Sheets that contain tin: ionisation energy, electron affinity and minimum direct gap

Using HSE06 in VASP, I worked out the ionisation energy, electron affinity and minimum direct gap for 15 sheets that contain tin, and these calculated values make up the table below. Prior to the calculations reported here, each structure was relaxed with PBEsol.

```
crystal	ionisation energy (eV)	electron affinity (eV)	minimum direct gap (eV)
HfSnN2Cl2	7.813	5.14	3.541
HfSnS4	7.171	6.02	1.946
Zr3SnS8	7.085	6.20	0.889
GeSnS4	7.077	5.21	2.022
TiSn2S6	6.944	5.51	1.803
PtSnS4	6.745	4.58	2.696
Sn4TeSe4S3	6.433	5.07	1.396
ZrTiSn2Se8	6.333	5.30	1.158
HfSn3Se8	6.303	5.67	1.333
SnI2	6.225	3.56	3.060
Pt3SnSe8	6.205	4.37	2.021
ZrTiSnSe6	6.043	5.22	1.190
SnBi2Te4	5.363	4.26	1.249
SnBiSbTe4	5.057	4.17	1.038
Sn4TeSe3	4.214	3.24	0.974
```

- Of the crystals in the table, Zr3SnS8 has the largest electron affinity (6.20 eV) and Sn4TeSe3 has the smallest electron affinity (3.24 eV).
- The data suggest that the electron affinity tends to increase with the ionisation energy, even if not every crystal follows this.
- HfSnN2Cl2 and HfSn3Se8 are a case where the tendency fails, since HfSnN2Cl2 has the higher ionisation energy (7.813 eV compared with 6.303 eV) but an electron affinity that is smaller (5.14 eV compared with 5.67 eV).
- HfSn3Se8 (ionisation energy 6.303 eV) and Pt3SnSe8 (ionisation energy 6.205 eV) are nearly identical in ionisation energy but not in electron affinity, which is 5.67 eV and 4.37 eV respectively.